This table gives computed maximum zone-centre phonon frequency without LO shift, density and bulk modulus for 8 crystals of space group Cmcm. The calculations used PBEsol as implemented in the unnamed code. The mean atomic mass is not a computed result. It follows directly from the chemical formula.

| crystal | max. phonon at Γ, no LO shift (cm⁻¹) | density (g/cm³) | bulk modulus (GPa) | mean atomic mass (u) |
|---|---|---|---|---|
| RbBF4 | 1066.74 | 2.63 | 14 | 28.7 |
| CaRuO3 | 661.57 | 5.76 | 178 | 37.8 |
| CaTeO4 | 814.62 | 4.23 | 49 | 38.6 |
| Y2TlCuS4 | 336.98 | 5.41 | 62 | 71.7 |
| Cu2AgSn | 200.18 | 9.58 | 117 | 88.4 |
| Ta2WC3 | 665.14 | 15.05 | 360 | 97.0 |
| ZrSn2 | 198.22 | 8.12 | 94 | 109.5 |
| Rh2W | 250.16 | 15.30 | 319 | 129.9 |

The bulk modulus spans from 14 GPa for RbBF4 to 360 GPa for Ta2WC3. Crystals with a higher bulk modulus tend to have a higher density. The trend is not strict. The trend does not hold for CaRuO3 and Cu2AgSn. CaRuO3 has a bulk modulus of 178 GPa, which is higher than the 117 GPa of Cu2AgSn. Its density of 5.76 g/cm³ is still lower than the 9.58 g/cm³ of Cu2AgSn.